Computed mean nearest-neighbour distance and density of crystals that contain nitrogen

Below are calculated mean nearest-neighbour distance and density for 9 crystals that contain nitrogen. The calculations used PET-OMAD-S+D3(BJ) and ran in UPET. The mean atomic mass is bookkeeping. It follows from the formula of each crystal.

```
crystal,structure,mean atomic mass (u),mean nearest-neighbour distance (Å),density (g/cm³)
AlN,P6_3/mmc,20,1.90,3.545
Si5GeN8,I-4,23,1.74,3.956
AlN,rock salt,20,2.01,4.199
Ga3AlN4,Pmc2_1,37,1.91,5.534
Sc2AlN3,P-3m1,26,2.13,4.417
NbN,I4_1md,53,2.20,8.516
Y5InN6,C2/m,54,2.37,6.503
GaB7N8,Imm2,16,1.48,2.733
Sr3SbN,Pm-3m,80,2.74,5.134
```

The density ranges from 2.733 g/cm³ for GaB7N8 up to 8.516 g/cm³ for NbN. In most cases, the crystal with the higher mean atomic mass also has the higher density. The tendency does not hold for Sr3SbN and NbN. With 80 u against 53 u, Sr3SbN has the higher mean atomic mass, but with 5.134 g/cm³ against 8.516 g/cm³, its density is lower. Sr3SbN has the heavier atoms, but it is still less dense than NbN. Density is the mean atomic mass over the volume per atom. The volume per atom of Sr3SbN is 25.8 Å³, and that of NbN is 10.4 Å³. The larger volume decides the matter.